**Crystals of space group P2/c that contain silicon and their calculated density and lattice parameter c**

Calculations with GPAW at the PBEsol level yielded the density and lattice parameter c reported below for 8 crystals of space group P2/c that contain silicon.

\begin{tabular}{lrr}
\hline
crystal & density (g/cm³) & c (Å) \\
\hline
SrCaSi4 & 3.128 & 7.45 \\
ZrTiSi4 & 4.616 & 4.87 \\
Ti2Si3Ge & 4.904 & 4.92 \\
TiMoSi4 & 5.234 & 5.92 \\
Ti2SiGe3 & 6.269 & 4.99 \\
HfTiSi4 & 6.299 & 4.85 \\
TiTaSi4 & 6.699 & 4.77 \\
HfWSi4 & 9.020 & 4.83 \\
\hline
\end{tabular}

The density ranges from 3.128 g/cm³ for SrCaSi4 to 9.020 g/cm³ for HfWSi4. The lattice parameter c tends to decrease as the density increases, so that crystals whose density is higher mostly show a smaller lattice parameter c. For TiMoSi4 and ZrTiSi4 the tendency does not hold. With 5.234 g/cm³, the density of TiMoSi4 is higher than the 4.616 g/cm³ of ZrTiSi4, yet its lattice parameter c, 5.92 Å, is larger than 4.87 Å.